Crystals of space group P2/m that contain gold and their lattice parameter c and lattice parameter b

The table lists the lattice parameter c and lattice parameter b of 11 crystals of space group P2/m that contain gold. All values were calculated with r2SCAN in VASP 6.6.1.

```json
[
  {"crystal": "In4Cu7Au", "c (Å)": 7.710, "b (Å)": 4.37},
  {"crystal": "InAu2PdSn4", "c (Å)": 7.793, "b (Å)": 4.36},
  {"crystal": "CuAu3Sb4", "c (Å)": 7.594, "b (Å)": 4.35},
  {"crystal": "CuAu3Sn4", "c (Å)": 7.442, "b (Å)": 4.32},
  {"crystal": "CuAu3Sn2Sb2", "c (Å)": 7.595, "b (Å)": 4.31},
  {"crystal": "Au3PdSn4", "c (Å)": 7.373, "b (Å)": 4.27},
  {"crystal": "In4Ni7Au", "c (Å)": 7.488, "b (Å)": 4.26},
  {"crystal": "NiAu3Sn4", "c (Å)": 7.368, "b (Å)": 4.21},
  {"crystal": "CoAu3Sn4", "c (Å)": 7.392, "b (Å)": 4.18},
  {"crystal": "CoCuAu2Sn4", "c (Å)": 7.198, "b (Å)": 4.17},
  {"crystal": "CoNiAu2Sn4", "c (Å)": 7.119, "b (Å)": 4.12}
]
```

Crystals with a larger lattice parameter b mostly have a larger lattice parameter c as well. This is a tendency, not a strict rule. An exception appears with In4Cu7Au and InAu2PdSn4. Of the two, In4Cu7Au has the larger lattice parameter b: 4.37 Å versus 4.36 Å. Its lattice parameter c, however, is smaller: 7.710 Å versus 7.793 Å. The mean lattice parameter c is 7.236 Å for the 3 crystals that contain cobalt. It is 7.545 Å for the others.